The table below lists the change in volume per atom and distance to the site's neighbours of 11 niobium-doped crystals that contain selenium, all calculated with rVV10 in the unnamed plane-wave code.

\begin{tabular}{lrrrr}
\hline
crystal & crystal structure & defect & change in volume (\%) & mean distance to neighbours (Å) \\
\hline
W4Te7Se & P3m1 & Nb-doped, cell of 36 atoms & 0.3 & 2.80 \\
Hf5Te3Se7 & P3m1 & Nb-doped, cell of 45 atoms & -1.0 & 2.77 \\
TaMoTeSe3 & P3m1 & Nb-doped, cell of 24 atoms & 0.9 & 2.71 \\
Hf3TaTeSe7 & P3m1 & Nb-doped, cell of 48 atoms & 0.0 & 2.69 \\
Zr2TiSe4S2 & P3m1 & Nb-doped, cell of 36 atoms & -1.3 & 2.65 \\
TaSe2 & P-6m2 & Nb-doped, cell of 36 atoms & 0.0 & 2.64 \\
W4Te3Se5 & Cm & Nb-doped, cell of 24 atoms & 0.6 & 2.63 \\
TiSe2 & CdI2 type & Nb-doped, cell of 27 atoms & 0.5 & 2.62 \\
InSe & P-6m2 & Nb-doped, cell of 32 atoms & -1.0 & 2.62 \\
WMoSe4 & P-6m2 & Nb-doped, cell of 24 atoms & 0.2 & 2.60 \\
ZrSnSe2S2 & P3m1 & Nb-doped, cell of 24 atoms & 0.0 & 2.59 \\
\hline
\end{tabular}

We could not find any clear connection between the change in volume per atom and the distance to the site's neighbours in these crystals. Looking at the change in volume per atom, the values span from −1.3 % for Nb-doped Zr2TiSe4S2 to 0.9 % for Nb-doped TaMoTeSe3.